### Maximum zone-centre phonon frequency without LO shift, density, lattice parameter c and minimum optical phonon frequency in a set of crystals of the WC type

In this example we look at 13 crystals of the WC type. For each of them the table gives the maximum zone-centre phonon frequency without LO shift, density, lattice parameter c and minimum optical phonon frequency, all calculated with SevenNet-0 using SevenNet 0.13.0.

```
crystal  max. phonon at Γ, no LO shift (cm⁻¹)  density (g/cm³)  c (Å)  min. optical phonon at Γ (cm⁻¹)
WC                                        467            15.38  2.849                              402
NbN                                       576             8.01  2.906                              476
MoP                                       328             7.22  3.194                              262
NbP                                       262             6.33  3.331                              253
HfS                                       211            10.15  3.458                              183
HfSe                                      192            10.91  3.686                              139
HfTe                                      169            10.85  3.990                              136
CoW                                       221            15.09  4.160                              106
NiPd                                      231            10.25  4.211                               93
AlAg                                      247             6.58  4.382                              112
RhW                                       199            15.57  4.423                               87
AgPd                                      185            10.71  4.664                               64
TiAl                                      220             3.71  4.757                              137
```

There is a clear trend between the minimum optical phonon frequency and the maximum zone-centre phonon frequency without LO shift. On the whole, the crystals with a higher minimum optical phonon frequency also show a higher maximum zone-centre phonon frequency without LO shift. The comparison of HfSe with NiPd goes against the trend. Although HfSe has the higher minimum optical phonon frequency of the two, 139 cm⁻¹ rather than 93 cm⁻¹, its maximum zone-centre phonon frequency without LO shift is lower: 192 cm⁻¹ against 231 cm⁻¹. The series HfS 211 cm⁻¹, HfSe 192 cm⁻¹, HfTe 169 cm⁻¹, in which a single element moves down its group, shows a maximum zone-centre phonon frequency without LO shift that decreases step by step. Of all the crystals listed, NbN has the highest maximum zone-centre phonon frequency without LO shift (576 cm⁻¹) and HfTe the lowest (169 cm⁻¹).